### Crystals of space group P3m1 that contain antimony: lattice parameters a

For 7 crystals of space group P3m1 that contain antimony, the lattice parameters a were computed at the rVV10 level with the unnamed plane-wave code. The results are collected in the table. Unlike the other values, the mean atomic mass follows from the chemical formula.

```
crystal	mean atomic mass (u)	a (Å)
GeBi3SbTe7	142.88	4.4384
VGe2SbSe5	79.20	3.9732
AlB2Sb3	68.98	3.7276
Ga2GeSb2Te7	112.40	4.2677
VGe2SbTe5	106.22	4.2289
InGe2SbTe5	113.32	4.3184
VGe2SbS5	53.14	3.8116
```

The mean atomic mass is mostly higher where the lattice parameter a is larger. An exception is formed by VGe2SbS5 and AlB2Sb3: the lattice parameter a of VGe2SbS5 (3.8116 Å) is larger than that of AlB2Sb3 (3.7276 Å), yet its mean atomic mass (53.14 u) is lower than that of AlB2Sb3 (68.98 u). The lattice parameter a ranges from 3.7276 Å for AlB2Sb3 to 4.4384 Å for GeBi3SbTe7.